# Sheets that contain hafnium compared by ionisation energy and electron affinity

Here we compare 13 sheets that contain hafnium by their ionisation energy and electron affinity. The values are not measured but calculated, with HSE06 in VASP 6.6.1. Before these calculations, the structures were relaxed with PBE.

| crystal | ionisation energy (eV) | electron affinity (eV) |
|---|---|---|
| ZrHfTe2Se2 | 5.1 | 4.78 |
| ZrHf3Te4Se4 | 5.2 | 4.63 |
| Hf4TeSe4S3 | 5.5 | 4.80 |
| Hf3TeS5 | 5.5 | 4.73 |
| ZrHfSe4 | 6.1 | 4.91 |
| Hf4Se7S | 6.2 | 4.81 |
| Hf4Se5S3 | 6.2 | 4.81 |
| HfSeS | 6.3 | 4.93 |
| ZrHfSnSe6 | 6.4 | 5.61 |
| Hf2Sn2TeSe4S3 | 6.4 | 5.74 |
| Hf2SeS3 | 6.6 | 4.88 |
| HfSn3Se2S6 | 7.1 | 5.72 |
| HfSnS4 | 7.3 | 6.13 |

On the whole, the ionisation energy is higher where the electron affinity is larger, though the tendency is not without exceptions. An exception is HfSeS: its electron affinity is larger than that of Hf2SeS3 (4.93 eV against 4.88 eV), yet its ionisation energy is lower (6.3 eV against 6.6 eV).